# Films that contain silicon: density of states near the Fermi level and work function

Here we consider 12 films that contain silicon and report their density of states near the Fermi level and work function, which were calculated at the BLYP level with SIESTA. Structural relaxation had been carried out beforehand with PBEsol, and these structures were used without change.

<table>
<tr><th>crystal</th><th>crystal structure</th><th>film</th><th>DOS within 0.2 eV of the Fermi level (states/eV per atom)</th><th>work function (eV)</th></tr>
<tr><td>Ni2SiGe(010)</td><td>Pmc2_1</td><td>11.2 Å</td><td>0.487</td><td>3.8</td></tr>
<tr><td>Ni2RuSi6(10-10)</td><td>P-3m1</td><td>10.0 Å</td><td>0.322</td><td>4.3</td></tr>
<tr><td>TiPdSi2(010)</td><td>P2_1/m</td><td>5.3 Å</td><td>0.643</td><td>4.0</td></tr>
<tr><td>CoCuSi4(11-20)</td><td>R-3m</td><td>5.8 Å</td><td>0.524</td><td>4.5</td></tr>
<tr><td>FeCoSi(110)</td><td>–</td><td>8 Å, Fe at the surface</td><td>0.876</td><td>4.1</td></tr>
<tr><td>TiSi(100)</td><td>Cmmm</td><td>14.5 Å</td><td>0.643</td><td>3.2</td></tr>
<tr><td>TiTaSi4(010)</td><td>Amm2</td><td>5.3 Å</td><td>0.631</td><td>4.0</td></tr>
<tr><td>PtSi(001)</td><td>Pnma</td><td>8.9 Å</td><td>0.396</td><td>4.4</td></tr>
<tr><td>MnSi(001)</td><td>P2_13</td><td>8.9 Å</td><td>0.534</td><td>3.7</td></tr>
<tr><td>NiMoSi(110)</td><td>half-Heusler</td><td>5.9 Å</td><td>0.817</td><td>4.1</td></tr>
<tr><td>VSi2(0001)</td><td>P6_422</td><td>6.3 Å</td><td>0.716</td><td>3.6</td></tr>
<tr><td>LaPt2SiGe(010)</td><td>–</td><td>11 Å, La at the surface</td><td>0.451</td><td>3.5</td></tr>
</table>

The highest density of states near the Fermi level in the table belongs to FeCoSi(110) (0.876 states/eV per atom), and the lowest to Ni2RuSi6(10-10) (0.322 states/eV per atom). Knowing the density of states near the Fermi level of a crystal in this set says little about its work function. With densities of states near the Fermi level of 0.643 states/eV per atom and 0.631 states/eV per atom, TiSi(100) and TiTaSi4(010) are almost alike in this respect, but their work functions, 3.2 eV and 4.0 eV, are clearly apart.